# Calculated defect formation energy and maximum gap near the Fermi level of silicon vacancies

The following table gives calculated values of defect formation energy and maximum gap near the Fermi level for 10 silicon vacancies. The calculations were carried out in the unnamed plane-wave code at the r2SCAN level.

| crystal | crystal structure | defect | defect formation energy (eV) | max. gap near the Fermi level (eV) |
|---|---|---|---|---|
| Si3GeO8 | Immm | Si vacancy (site 1 of 2), cell of 47 atoms | 15.42 | 4.412 |
| MgSiO3 | R3c | Si vacancy, cell of 39 atoms | 13.88 | 5.792 |
| Si3SnO8 | Immm | Si vacancy (site 1 of 2), cell of 47 atoms | 13.76 | 4.294 |
| YTaSi2O8 | I-4m2 | Si vacancy (site 1 of 2), cell of 35 atoms | 11.70 | 2.439 |
| SiC | P6_3mc | Si vacancy (site 2 of 3), cell of 47 atoms | 7.31 | 0.666 |
| TiSiC2 | Cm | Si vacancy (site 4 of 5), cell of 39 atoms | 6.01 | 0.463 |
| YSiTe3 | – | Si vacancy, sheet, cell of 39 atoms | 3.45 | 0.778 |
| GaCuSiSe4 | I-4 | Si vacancy, cell of 34 atoms | 2.71 | 1.199 |
| Si2Te | – | Si vacancy (next to 4 Si), sheet, cell of 23 atoms | 2.60 | 0.275 |
| BaSi2 | P4_332 | Si vacancy, cell of 47 atoms | 0.38 | 0.229 |

Within the table, the Si vacancy in MgSiO3 has the largest maximum gap near the Fermi level, at 5.792 eV, while the Si vacancy in BaSi2 has the smallest, at 0.229 eV. The defect formation energy and the maximum gap near the Fermi level broadly rise together: crystals whose defect formation energy is higher usually also have a larger maximum gap near the Fermi level.

Not all crystals follow the trend, as the Si vacancy in SiC and the Si vacancy in GaCuSiSe4 show. The defect formation energy is higher for the Si vacancy in SiC (7.31 eV versus 2.71 eV), but the maximum gap near the Fermi level of the Si vacancy in SiC, 0.666 eV, is smaller than that of the Si vacancy in GaCuSiSe4, 1.199 eV. Averaged over the 4 crystals that contain oxygen, the maximum gap near the Fermi level comes to 4.234 eV, compared with 0.602 eV for the others. The defects are neutral, and their energies refer to atoms exchanged with the pure elements.